**Band gap, ionisation energy and electron affinity across a set of films that contain magnesium**

The table lists the band gap, ionisation energy and electron affinity of 8 films that contain magnesium, all calculated with r2SCAN in VASP. Before these calculations, all structures were relaxed with PBEsol.

```json
[
  {"crystal": "Y2MgC2(11-20)", "crystal structure": "P-6m2", "film": "7.5 Å", "band gap (eV)": 0.20, "ionisation energy (eV)": 2.857, "electron affinity (eV)": 2.656},
  {"crystal": "CaMg2Sb2(0001)", "crystal structure": "P-3m1", "film": "22.4 Å", "band gap (eV)": 1.42, "ionisation energy (eV)": 3.985, "electron affinity (eV)": 2.567},
  {"crystal": "MgGeN2(100)", "crystal structure": "Pna2_1", "film": "13.7 Å", "band gap (eV)": 1.83, "ionisation energy (eV)": 5.041, "electron affinity (eV)": 3.211},
  {"crystal": "MgZn3O4(11-20)", "crystal structure": "P3m1", "film": "8.1 Å", "band gap (eV)": 2.12, "ionisation energy (eV)": 6.039, "electron affinity (eV)": 3.916},
  {"crystal": "MgHfTiO5(001)", "crystal structure": "C2/m", "film": "10.1 Å", "band gap (eV)": 2.19, "ionisation energy (eV)": 5.913, "electron affinity (eV)": 3.721},
  {"crystal": "MgZnO2(11-20)", "crystal structure": "P3m1", "film": "9.8 Å", "band gap (eV)": 2.60, "ionisation energy (eV)": 5.955, "electron affinity (eV)": 3.356},
  {"crystal": "Mg2ZnO3(001)", "crystal structure": "I4/mmm", "film": "12.7 Å", "band gap (eV)": 2.83, "ionisation energy (eV)": 4.697, "electron affinity (eV)": 1.862},
  {"crystal": "MgGeO3(0001)", "crystal structure": "R-3", "film": "9.2 Å", "band gap (eV)": 4.55, "ionisation energy (eV)": 6.152, "electron affinity (eV)": 1.599}
]
```

Of all entries, MgGeO3(0001) shows the largest band gap and Y2MgC2(11-20) the smallest, with 4.55 eV and 0.20 eV respectively. Taken over the whole table, a larger band gap is mostly found together with a higher ionisation energy. With an ionisation energy of 6.039 eV, MgZn3O4(11-20) exceeds Mg2ZnO3(001) (4.697 eV) in this respect, yet the band gap of MgZn3O4(11-20), 2.12 eV, is smaller than that of Mg2ZnO3(001), 2.83 eV. Although the ionisation energy of MgZn3O4(11-20) (6.039 eV) is close to that of MgGeO3(0001) (6.152 eV), the band gaps are clearly apart, 2.12 eV and 4.55 eV.